**Surface energy and mean nearest-neighbour distance: results for films with (100) faces that contain phosphorus**

The table below lists surface energy and mean nearest-neighbour distance for 14 films with (100) faces that contain phosphorus, calculated with MACE-MPA-0 in MACE 0.3.16.

```
crystal         crystal structure    film  surface energy (J/m²)  mean nearest-neighbour distance (Å)
NiPb3P4(100)                I-42m   5.9 Å                  0.072                               2.3883
Ga3As2P(100)                I-4m2   7.9 Å                  0.595                               2.4110
BaCdPF(100)                P4/nmm  10.9 Å                  0.614                               2.6184
Al2GaAs2P(100)              I-4m2   8.0 Å                  0.644                               2.4025
Al2AsP(100)                Pmn2_1   5.9 Å                  0.730                               2.3521
Al2InP3(100)               Cmc2_1  17.9 Å                  0.731                               2.3940
Ga6AsP5(100)                   C2  11.8 Å                  0.737                               2.3650
BaNi2P2(100)               I4/mmm   5.9 Å                  0.901                               2.4322
Al2PN(100)                  P-4m2   8.9 Å                  0.959                               2.0398
ScCuP2(100)                P4/nmm   3.6 Å                  1.026                               2.3766
LuCoCuP2(100)               I-4m2   7.5 Å                  1.296                               2.3347
YCoCuP2(100)                I-4m2   5.8 Å                  1.398                               2.3613
YRu2P2(100)                I4/mmm   6.0 Å                  1.668                               2.4434
NbP2(100)                    C2/m  11.6 Å                  1.824                               2.4061
```

Mean nearest-neighbour distance is largest for BaCdPF(100) (2.6184 Å) and smallest for Al2PN(100) (2.0398 Å). Knowing mean nearest-neighbour distance gives no clear indication of surface energy for these crystals. With almost equal mean nearest-neighbour distance (2.4025 Å, 2.4061 Å), Al2GaAs2P(100) and NbP2(100) still differ in surface energy, at 0.644 J/m² and 1.824 J/m².